# Computed longitudinal speed of sound, density, transverse speed of sound and volume per atom of crystals that contain gallium

The values below were calculated, not measured. They cover longitudinal speed of sound, density, transverse speed of sound and volume per atom for 10 crystals that contain gallium and were obtained with PET-MAD-S 1.6 in UPET 0.3.1. It remains open from these calculations whether all the crystals can be made. Several are only hypothetical.

| crystal | structure | longitudinal speed of sound (km/s) | density (g/cm³) | transverse speed of sound (km/s) | volume per atom (Å³) |
|---|---|---|---|---|---|
| GaB5P6 | P31m | 9.799 | 3.327 | 6.1 | 12.877 |
| Al2Ga3In2BP8 | Pm | 6.164 | 3.831 | 3.6 | 20.354 |
| GaIn2P3 | I-4m2 | 5.095 | 4.562 | 2.9 | 23.796 |
| Al2Ga2SbAs3 | Pmm2 | 4.925 | 4.601 | 2.8 | 24.356 |
| GaInS3 | R32 | 5.160 | 4.623 | 2.4 | 20.168 |
| Ga2InSbP2 | Imm2 | 4.661 | 4.959 | 2.6 | 24.445 |
| GaInSe3 | P6_3/mmc | 3.924 | 5.623 | 1.8 | 24.893 |
| Nb6AlGa | P-4m2 | 5.090 | 7.783 | 2.6 | 17.445 |
| Ga2BiN3 | Cm | 5.029 | 7.873 | 2.7 | 13.725 |
| AlGaMo6 | Pm-3 | 6.088 | 9.212 | 3.6 | 15.150 |

At the top of the range in longitudinal speed of sound stood GaB5P6 with 9.799 km/s, and at the bottom GaInSe3 with 3.924 km/s. On the whole, a higher transverse speed of sound went with a higher longitudinal speed of sound in this table.

Al2Ga2SbAs3 and GaInS3 did not fit the tendency. Al2Ga2SbAs3 had the higher transverse speed of sound, 2.8 km/s against 2.4 km/s, and still the lower longitudinal speed of sound, 4.925 km/s against 5.160 km/s. A mean longitudinal speed of sound of 6.430 km/s was found for the 4 crystals that contain phosphorus, and of 5.036 km/s for the others.